For 11 crystals of space group Fd-3m, the band gap and mean nearest-neighbour distance were calculated with TPSS using VASP, and the results are given below. The column of mean atomic mass is derived from the formula alone and involves no calculation.

```
crystal	mean atomic mass (u)	band gap (eV)	mean nearest-neighbour distance (Å)
LiAl	17	0.0	2.734
Sn3N4	59	0.4	2.137
Nb	93	0.0	2.859
SiO2	20	5.8	1.613
GeO2	35	3.1	1.723
Zr3N4	47	0.7	2.140
SnO2	50	1.5	1.934
Ge3N4	39	1.8	1.952
AuPd	152	0.0	2.764
CO2	15	4.0	1.375
Hf3N4	84	0.9	2.115
```

Crystals with a larger mean nearest-neighbour distance mostly have a smaller band gap. SiO2 and CO2 go against this tendency. The mean nearest-neighbour distance of SiO2 is larger (1.613 Å against 1.375 Å), yet its band gap is larger: 5.8 eV against 4.0 eV.